### Effective hole mass and effective electron mass of crystals that contain aluminium

The table gives effective hole mass and effective electron mass for 15 crystals that contain aluminium, calculated with PBE in GPAW 26.7.0. The mean atomic masses are fixed by the formulas and were not calculated.

```
crystal	structure	hole mass (mₑ)	electron mass (mₑ)	mean atomic mass (u)
Al2SiO5	Pnnm	3.2	0.44	20.3
YAl3B2N6	P3m1	0.8	1.57	23.0
YAlO3	R-3c	0.9	1.07	32.8
LaScAl2O6	P-3m1	1.7	0.41	33.4
Sc2AlInN4	Cm	0.5	0.53	36.0
AlAs	zinc blende	0.2	0.32	51.0
Al2Ga2Se3S3	P1	0.8	0.24	52.7
Al3In3AsP5	P1	0.3	0.15	54.6
AlBiO3	R3m	1.4	0.33	56.8
AlBiO3	R3c	1.9	0.41	56.8
Al4SbAs3	Cm	0.2	0.11	56.8
NaAlAsI	Fmmm	1.1	0.16	62.9
Al3In3SbAs2P3	P31m	0.1	0.08	65.8
AlB6Sb7	R3	0.2	0.35	67.4
AlIn2As2P	P3m1	0.1	0.03	72.9
```

- Crystals with a larger effective electron mass mostly have a lower mean atomic mass.
- An exception is AlB6Sb7. Its effective electron mass, 0.35 mₑ, is larger than that of Al3In3AsP5, 0.15 mₑ, but its mean atomic mass, 67.4 u, is higher than the 54.6 u of Al3In3AsP5.
- For the 6 crystals that contain arsenic, the effective electron mass averages 0.14 mₑ. The remaining crystals average 0.59 mₑ.

Some of these crystals exist only on paper, and calculations like these do not tell whether all of them can be made.